For 9 crystals with the Heusler structure that contain tin we computed the density, formation energy and lattice parameter a at the PET-OMAD-S level in UPET 0.3.1. The results are given in the following table.

```json
[
  {"crystal": "TiRu2Sn", "density (g/cm³)": 10.193, "formation energy (eV/atom)": -0.6023, "a (Å)": 6.2168},
  {"crystal": "LiPd2Sn", "density (g/cm³)": 9.215, "formation energy (eV/atom)": -0.6691, "a (Å)": 6.2488},
  {"crystal": "Li2AgSn", "density (g/cm³)": 6.084, "formation energy (eV/atom)": -0.3205, "a (Å)": 6.4032},
  {"crystal": "LuRu2Sn", "density (g/cm³)": 12.237, "formation energy (eV/atom)": -0.4119, "a (Å)": 6.4563},
  {"crystal": "YCu2Sn", "density (g/cm³)": 7.954, "formation energy (eV/atom)": -0.4101, "a (Å)": 6.5384},
  {"crystal": "LuPd2Sn", "density (g/cm³)": 11.590, "formation energy (eV/atom)": -0.8949, "a (Å)": 6.6213},
  {"crystal": "YPd2Sn", "density (g/cm³)": 9.328, "formation energy (eV/atom)": -0.9052, "a (Å)": 6.6899},
  {"crystal": "ScInSn2", "density (g/cm³)": 6.702, "formation energy (eV/atom)": -0.1087, "a (Å)": 7.3290},
  {"crystal": "MgInSn2", "density (g/cm³)": 6.304, "formation energy (eV/atom)": -0.0198, "a (Å)": 7.3480}
]
```

The density is highest for LuRu2Sn (12.237 g/cm³) and lowest for Li2AgSn (6.084 g/cm³). The density and the formation energy mostly move in opposite directions here. A crystal with a higher density usually has a lower formation energy. One exception is LuRu2Sn compared with YPd2Sn: LuRu2Sn has the higher density of the two (12.237 g/cm³ against 9.328 g/cm³), yet its formation energy is higher (-0.4119 eV/atom against -0.9052 eV/atom).